## Calculated volume per atom and density of states near the Fermi level of crystals of space group Pmm2

The table lists the volume per atom and density of states near the Fermi level of 15 crystals of space group Pmm2, calculated with PBE in VASP. The column of mean atomic mass follows from the chemical formula and was not calculated.

| crystal | mean atomic mass (u) | volume per atom (Å³) | DOS within 0.2 eV of the Fermi level (states/eV per atom) |
|---|---|---|---|
| Ru5Mo3 | 99 | 14.5 | 1.062 |
| CoAg3 | 96 | 16.2 | 1.028 |
| MnFe3CoPd3 | 75 | 13.6 | 0.900 |
| TaNbC2 | 74 | 11.6 | 0.839 |
| ZrTa3C4 | 85 | 12.1 | 0.792 |
| HfTaCN | 96 | 11.9 | 0.625 |
| Ni3Au3Sn2 | 126 | 16.5 | 0.616 |
| Zn3Ni3Pb2 | 98 | 17.2 | 0.574 |
| TiVW2Si4 | 72 | 14.6 | 0.558 |
| ZrNbSiGe | 71 | 17.6 | 0.520 |
| MgCuPBr | 50 | 24.3 | 0.297 |
| GaCuAg5Sn | 99 | 17.7 | 0.272 |
| SiSnPbC | 92 | 23.7 | 0.262 |
| Lu2Ga2SbAsP2 | 94 | 28.0 | 0.159 |
| Ge5C3 | 50 | 14.6 | 0.113 |

Crystals with a higher density of states near the Fermi level tend to have a smaller volume per atom, though not without exception. Compare ZrNbSiGe and Ge5C3: the first has the higher density of states near the Fermi level, 0.520 states/eV per atom against 0.113 states/eV per atom, but its volume per atom is larger, 17.6 Å³ against 14.6 Å³.